## Values of longitudinal speed of sound and density calculated for crystals that contain indium

Calculated values of longitudinal speed of sound and density for 9 crystals that contain indium are collected in the table. All calculations used MACE-MPA-0 and were run in MACE.

| crystal | structure | longitudinal speed of sound (km/s) | density (g/cm³) |
|---|---|---|---|
| GaIn4As4P | I-4m2 | 4.15 | 5.12 |
| In3AgAu | C2 | 2.46 | 9.12 |
| In2SeS | Pmn2_1 | 2.60 | 5.23 |
| YSc3In2N6 | Pmmm | 7.51 | 5.92 |
| ScIn5N6 | Pmm2 | 5.29 | 6.10 |
| GaIn4Sb4N | Cm | 3.54 | 5.78 |
| Sc3Ga2InN6 | R3 | 6.13 | 4.77 |
| InCo2 | C2/m | 4.30 | 9.04 |
| GaInBiP | P3m1 | 3.07 | 5.85 |

At the top of the longitudinal speed of sound scale stands YSc3In2N6 with 7.51 km/s, at the bottom In3AgAu with 2.46 km/s. The density and the longitudinal speed of sound show no clear relation in this table.

The density is 5.92 g/cm³ for YSc3In2N6 and 5.85 g/cm³ for GaInBiP, nearly equal, whereas the longitudinal speed of sound is clearly different at 7.51 km/s and 3.07 km/s respectively. Of the crystals listed, 3 contain scandium. Their longitudinal speed of sound averages 6.31 km/s, that of the others 3.35 km/s.